Calculated lattice parameter a and density of states near the Fermi level of crystals of space group P4/nmm that contain arsenic

What follows is a table of 12 crystals of space group P4/nmm that contain arsenic together with their lattice parameter a and density of states near the Fermi level. The values are not measured but calculated, using PBEsol as implemented in Quantum ESPRESSO 7.5.

```
crystal   a (Å)  DOS within 0.2 eV of the Fermi level (states/eV per atom)
NbSiAs    3.476                                                       0.20
SrAu2As2  4.506                                                       0.36
MnCuAs    3.576                                                       0.66
TaSiAs    3.479                                                       0.24
NaFeAs    3.870                                                       0.51
MgCuAs    4.009                                                       0.35
LaCoAsO   3.988                                                       0.34
SrAg2As2  4.391                                                       0.29
LaCuAs2   3.978                                                       0.26
WSiAs     3.455                                                       0.50
SrZn2As2  4.699                                                       0.26
Cu2As     3.754                                                       0.34
```

Among these crystals the lattice parameter a is largest for SrZn2As2, at 4.699 Å, and smallest for WSiAs, at 3.455 Å. The lattice parameter a and the density of states near the Fermi level of these crystals do not appear to be related in any clear way. TaSiAs and WSiAs have nearly the same lattice parameter a, 3.479 Å and 3.455 Å, but their densities of states near the Fermi level differ clearly, at 0.24 states/eV per atom and 0.50 states/eV per atom. Grouping the crystals shows a mean lattice parameter a of 4.532 Å for the 3 that contain strontium, set against 3.732 Å for all the others.